Calculations with SevenNet-l3i5 in SevenNet give the maximum zone-centre phonon frequency without LO shift and lattice parameter a of the 13 crystals with the Heusler structure that contain silicon shown in the table.

```
crystal	max. phonon at Γ, no LO shift (cm⁻¹)	a (Å)
Co2WSi	175	5.80
Co2MoSi	156	5.81
MnRu2Si	301	5.92
VNi2Si	266	5.70
MnFe2Si	350	5.59
MnNi2Si	234	5.68
Ni2ReSi	175	5.81
Ru2SiGe	243	5.97
Mn2FeSi	327	5.60
FeNi2Si	235	5.68
CoNi2Si	230	5.51
Zn2FeSi	246	6.10
FeRu2Si	222	5.92
```

The maximum zone-centre phonon frequency without LO shift and the lattice parameter a show no clear relation in this table. At one end of the maximum zone-centre phonon frequency without LO shift range stands MnFe2Si with 350 cm⁻¹. At the other end stands Co2MoSi with 156 cm⁻¹.